Substitution energy and maximum gap near the Fermi level of fluorine-doped crystals that contain oxygen

For 11 fluorine-doped crystals that contain oxygen, the substitution energy and maximum gap near the Fermi level below were calculated with PBEsol in Quantum ESPRESSO.

<table>
<tr><th>crystal</th><th>crystal structure</th><th>defect</th><th>substitution energy (eV)</th><th>max. gap near the Fermi level (eV)</th></tr>
<tr><td>LiAlO2</td><td>R-3m</td><td>F-doped, −0.75% biaxial strain in the (0001) plane, cell of 28 atoms</td><td>3.82</td><td>4.8</td></tr>
<tr><td>Al3GaO6</td><td>R3</td><td>F-doped, cell of 40 atoms</td><td>2.67</td><td>4.2</td></tr>
<tr><td>La2O3</td><td>P-3m1</td><td>F-doped, −1% biaxial strain in the (0001) plane, cell of 30 atoms</td><td>0.80</td><td>3.6</td></tr>
<tr><td>LiTaO3</td><td>Cmcm</td><td>F-doped, cell of 30 atoms</td><td>1.15</td><td>3.2</td></tr>
<tr><td>Ge2N2O</td><td>Cmc2_1</td><td>F-doped, cell of 30 atoms</td><td>1.49</td><td>2.2</td></tr>
<tr><td>GeO2</td><td>P4_12_12</td><td>F-doped, cell of 24 atoms</td><td>0.97</td><td>1.9</td></tr>
<tr><td>Zn2Al3InO8</td><td>Cm</td><td>F-doped, cell of 28 atoms</td><td>0.78</td><td>1.8</td></tr>
<tr><td>MgZn2O3</td><td>P3m1</td><td>F-doped, cell of 24 atoms</td><td>0.33</td><td>0.9</td></tr>
<tr><td>MgZn5O6</td><td>P3m1</td><td>F-doped, cell of 36 atoms</td><td>0.26</td><td>0.6</td></tr>
<tr><td>K3AuO</td><td>Pm-3m</td><td>F-doped, cell of 35 atoms</td><td>-2.45</td><td>0.5</td></tr>
<tr><td>WMoO6</td><td>P4mm</td><td>F-doped, cell of 32 atoms</td><td>-1.27</td><td>0.3</td></tr>
</table>

The largest maximum gap near the Fermi level belongs to F-doped LiAlO2, the smallest to F-doped WMoO6. The substitution energy tends to be higher where the maximum gap near the Fermi level is larger. Compare F-doped La2O3 and F-doped Ge2N2O: the maximum gap near the Fermi level is 3.6 eV against 2.2 eV, the substitution energy 0.80 eV against 1.49 eV, so F-doped La2O3 combines a larger maximum gap near the Fermi level with a substitution energy that is lower. The 3 crystals that contain aluminium have a mean maximum gap near the Fermi level of 3.6 eV, the others one of 1.7 eV. The pure elements serve as the reservoir for exchanged atoms, and every defect is neutral.